This table gives calculated values of the mean nearest-neighbour distance, minimum optical phonon frequency and formation energy for 9 crystals of space group Cmmm. All values come from r2SCAN calculations run in VASP.

```
crystal,mean nearest-neighbour distance (Å),min. optical phonon at Γ (cm⁻¹),formation energy (eV/atom)
NbMo,2.77,198,-0.085
TiW,2.74,148,0.003
AgMo,2.65,66,0.541
VAl,2.64,236,-0.289
Al3Pt5,2.60,42,-0.964
Al3Ni5,2.43,126,-0.575
AlWS4,2.35,-156,-0.674
ScAlIn2N4,2.19,79,-0.747
GaMoO4,1.93,120,-2.083
```

Of all crystals in the table, AgMo has the highest formation energy (0.541 eV/atom), and GaMoO4 has the lowest formation energy (-2.083 eV/atom). In most cases, the crystals whose mean nearest-neighbour distance is larger are also those whose formation energy is higher. Not every pair fits. Take NbMo (mean nearest-neighbour distance 2.77 Å, formation energy -0.085 eV/atom) and AgMo (mean nearest-neighbour distance 2.65 Å, formation energy 0.541 eV/atom): NbMo has the larger mean nearest-neighbour distance, yet its formation energy is lower.

The table writes imaginary phonon frequencies as negative numbers. Any such entry tells us that this form of the structure is not stable.